All values in the table are calculated. They cover the density and volume per atom of 8 crystals of three elements and come from PBEsol runs in VASP 6.6.1.

```
crystal	structure	density (g/cm³)	volume per atom (Å³)
CaGa2Te4	Cccm	5.41	30.230
Na6ZnTl2	C2/m	3.93	28.763
InPbSe2	P4/mmm	7.47	26.677
Pr2CuS4	I4/mmm	5.58	20.139
TaAgRu2	Heusler	13.51	15.088
Zr3Ti3C4	P3m1	5.60	13.791
Ni3Pt3As2	P-4m2	14.11	13.405
ZnCd4O5	R-3m	8.00	12.351
```

- At the top end, CaGa2Te4 reaches a volume per atom of 30.230 Å³, and at the bottom end ZnCd4O5 has 12.351 Å³.
- The density generally runs against the volume per atom: where one is larger, the other is usually lower.
- The tendency does not hold for CaGa2Te4 against Na6ZnTl2: the volume per atom is larger for CaGa2Te4 (30.230 Å³ against 28.763 Å³), whereas its density is higher (5.41 g/cm³ against 3.93 g/cm³).
- With a mean atomic mass of 98.6 u against 68.0 u for Na6ZnTl2, CaGa2Te4 ends up denser even though each atom occupies more room.